This table holds 9 single layers. For each one it gives the energy above the bulk and mean nearest-neighbour distance, as calculated with SevenNet-0+D3(BJ) in SevenNet.

| crystal | energy above the bulk (J/m²) | mean nearest-neighbour distance (Å) |
|---|---|---|
| Ga2TeSe | 0.32 | 2.496 |
| Sn2SeS3 | 0.29 | 2.600 |
| ZrHf4S10 | 0.42 | 2.544 |
| InSb3Te5Se | 0.42 | 2.955 |
| BiSbTeSe2 | 0.46 | 2.870 |
| Mo2Se3S | 0.50 | 2.471 |
| Hf2SnS6 | 0.37 | 2.550 |
| Ti2BrN2F | 0.35 | 2.102 |
| SbI3 | 0.20 | 3.038 |

The mean nearest-neighbour distance is largest for SbI3 (3.038 Å) and smallest for Ti2BrN2F (2.102 Å). We see no clear link between the mean nearest-neighbour distance and the energy above the bulk in these data. Ga2TeSe and Mo2Se3S have nearly the same mean nearest-neighbour distance: 2.496 Å and 2.471 Å. Their energy above the bulk differs clearly, 0.32 J/m² against 0.50 J/m².